### Longitudinal speed of sound, Poisson's ratio, transverse speed of sound and formation energy of crystals of space group P2/m

The table below lists the longitudinal speed of sound, Poisson's ratio, transverse speed of sound and formation energy of 13 crystals of space group P2/m, calculated with PBEsol in the unnamed plane-wave code.

```
crystal,longitudinal speed of sound (km/s),Poisson's ratio,transverse speed of sound (km/s),formation energy (eV/atom)
HfVMo2,4.99,0.37,2.28,0.0454
TiTaMo2,5.20,0.37,2.39,-0.0837
Cd4Te2SeS,3.76,0.32,1.93,-0.3564
NbWMo2,5.88,0.31,3.10,-0.0706
WMo3,6.09,0.30,3.26,-0.0031
Al5Co,7.20,0.27,4.06,-0.1341
Pb2SeS,3.50,0.27,1.97,-0.5474
NaScZn4N4,6.49,0.24,3.78,-0.3714
WMo3N4,8.06,0.23,4.75,-0.5516
HfTiMo2N4,7.90,0.23,4.66,-1.1083
BaSrMg4Sb4,4.14,0.23,2.45,-0.7729
SrEuMg4Sb4,4.08,0.23,2.42,-0.7560
TiTaNb2C4,8.22,0.22,4.94,-0.7512
```

The lowest transverse speed of sound is obtained for Cd4Te2SeS (1.93 km/s) and the highest transverse speed of sound for TiTaNb2C4 (4.94 km/s). Where a crystal has a higher longitudinal speed of sound than another, its transverse speed of sound is in most cases higher as well.

A counterexample is given by HfVMo2 and SrEuMg4Sb4. Although HfVMo2 has the higher longitudinal speed of sound (4.99 km/s against 4.08 km/s), a lower transverse speed of sound is obtained for it (2.28 km/s against 2.42 km/s). When only the 3 crystals that contain nitrogen are considered, the mean transverse speed of sound is 4.40 km/s. The rest average 2.88 km/s.